This page collects the band gap and ionisation energy of 11 films that contain gallium, as calculated with rSCAN in GPAW. Structures were not relaxed in these runs but taken from a prior relaxation with PBEsol.

```
crystal,crystal structure,film,band gap (eV),ionisation energy (eV)
Ga2O3(0001),R-3c,4.5 Å,3.0,6.6
AlGa3SbAs3(010),Cm,4.1 Å,1.8,5.5
AlGa2As3(100),Imm2,10.1 Å,1.0,5.4
GaAlP2(100),Pmn2_1,7.7 Å,2.2,6.0
GaInO3(0001),R-3,18.8 Å,2.3,6.6
GaAs(10-10),wurtzite,13.8 Å,1.2,5.2
GaInTeS(100),Pmn2_1,8.2 Å,0.6,5.6
AlGaO3(100),C2/m,5.8 Å,3.8,7.3
GaCuSe2(110),I-42d,5.9 Å,0.8,5.6
AlGa2AsP2(11-20),P3m1,3.9 Å,2.2,5.9
GaP(11-20),wurtzite,9.6 Å,1.9,5.8
```

The ionisation energy is highest for AlGaO3(100) and lowest for GaAs(10-10), at 7.3 eV and 5.2 eV respectively. Broadly speaking, crystals whose band gap is larger mostly have a higher ionisation energy too. This does not hold for GaAs(10-10) and GaInTeS(100). The band gap of GaAs(10-10) is larger (1.2 eV against 0.6 eV), but its ionisation energy of 5.2 eV is lower than the 5.6 eV of GaInTeS(100). Of the crystals in the table, 3 contain oxygen. Their mean ionisation energy is 6.8 eV, while that of the others is 5.6 eV.